# Crystals of three elements: calculated formation energy and mean nearest-neighbour distance

Calculations with r2SCAN+D3(BJ), carried out in the unnamed code, provide the formation energy and mean nearest-neighbour distance of the 12 crystals of three elements listed below. The values of mean atomic mass were taken from the formulas and are not outputs of the calculations.

| crystal | structure | mean atomic mass (u) | formation energy (eV/atom) | mean nearest-neighbour distance (Å) |
|---|---|---|---|---|
| GaIn2Se3 | P1 | 89.4 | -0.66 | 2.51 |
| AsP3Te6 | Cm | 93.3 | 0.14 | 2.63 |
| LuGaO3 | Imm2 | 58.5 | -2.91 | 1.99 |
| NbMoS4 | Cm | 52.8 | -1.17 | 2.42 |
| InCuPd2 | P-6m2 | 97.8 | -0.16 | 2.62 |
| BiSb5Te9 | Cm | 131.1 | -0.15 | 3.03 |
| AlB3P4 | Imm2 | 22.9 | 0.16 | 1.91 |
| YIn3O6 | R3 | 52.9 | -2.36 | 2.14 |
| ZnGeSe3 | R-3 | 75.0 | -0.32 | 2.41 |
| Zn3Te2Se | P3m1 | 88.4 | -0.61 | 2.53 |
| K3Li3Bi2 | P-6m2 | 69.5 | -0.40 | 3.19 |
| Mg2V2O7 | C2/m | 23.9 | -2.77 | 1.77 |

As a rule, though not without exceptions, the crystals with the larger mean nearest-neighbour distance are also those with the higher mean atomic mass. The tendency is not followed by K3Li3Bi2 and GaIn2Se3. Here K3Li3Bi2 has the larger mean nearest-neighbour distance, 3.19 Å compared with 2.51 Å, while its mean atomic mass of 69.5 u is lower than the value of 89.4 u for GaIn2Se3. At 3.19 Å, the mean nearest-neighbour distance of K3Li3Bi2 is the largest in this set. That of Mg2V2O7, at 1.77 Å, is the smallest.